Density of states near the Fermi level and work function of films that contain silicon

Each row is one of 6 films that contain silicon, with its calculated density of states near the Fermi level and work function. The method was revPBE, and the program was VASP 6.6.1. The geometries come from an earlier relaxation with LDA.

```
crystal          crystal structure                     film  DOS within 0.2 eV of the Fermi level (states/eV per atom)  work function (eV)
TaW3Si3Ge2(100)                  –  12 Å, Ta at the surface                                                      0.384                 3.4
W3Si4Ge2(100)                    –  12 Å, Si at the surface                                                      0.413                 4.6
VW3Si3Ge2(100)                   –   12 Å, V at the surface                                                      0.475                 3.7
PtW3Si3Ge2(100)                  –  12 Å, Pt at the surface                                                      0.555                 4.5
ZrTiSi2(010)                P2_1/m                    7.3 Å                                                      0.576                 3.6
Ta2Si(101)                  I4/mcm                    9.7 Å                                                      0.799                 3.9
```

Here the work function of a crystal does not help to predict its density of states near the Fermi level. The work function of W3Si4Ge2(100) is the largest here, at 4.6 eV. That of TaW3Si3Ge2(100) is the smallest, at 3.4 eV.